Calculated Young's modulus, Poisson's ratio, minimum optical phonon frequency and elastic constant C13 of crystals that contain carbon

Below are calculated Young's modulus, Poisson's ratio, minimum optical phonon frequency and elastic constant C13 for 13 crystals that contain carbon. The method throughout is PET-MAD-S 1.6, and the code is UPET 0.3.1.

| crystal | structure | Young's modulus (GPa) | Poisson's ratio | min. optical phonon at Γ (cm⁻¹) | C13 (GPa) |
|---|---|---|---|---|---|
| Hf2TiC2N | I4mm | 412.64 | 0.19 | 116 | 70.8 |
| Hf3C2N | I4/mmm | 409.35 | 0.19 | 113 | 73.2 |
| ZrMoCN | P3m1 | 406.75 | 0.22 | 138 | 172.2 |
| TiWBC | R3m | 396.47 | 0.23 | 142 | 155.7 |
| Zr4VC5 | R-3m | 383.88 | 0.21 | 109 | 110.5 |
| Si4SnC5 | P3m1 | 356.01 | 0.20 | 104 | 59.2 |
| MoSiC2 | R3m | 276.55 | 0.28 | 178 | 115.9 |
| AlRuWC | P-6m2 | 273.07 | 0.31 | 42 | 183.3 |
| Nb4As3C | P3m1 | 260.48 | 0.25 | 49 | 148.4 |
| TiSiC2 | P-4m2 | 214.80 | 0.31 | 294 | 142.1 |
| NbSiC | P4/nmm | 168.76 | 0.36 | 70 | 112.2 |
| RbC8 | P6/mmm | 122.07 | 0.26 | 59 | −4.2 |
| RuWC2 | P3m1 | 48.51 | 0.47 | 73 | 241.2 |

If we take only the 3 crystals that contain tungsten, the Poisson's ratio averages 0.34. Over the remaining crystals it averages 0.25. Where the Young's modulus is higher, the Poisson's ratio is usually lower. An exception to watch for is AlRuWC. Its Young's modulus of 273.07 GPa is above the 122.07 GPa of RbC8, and still its Poisson's ratio (0.31) is higher than that of RbC8 (0.26).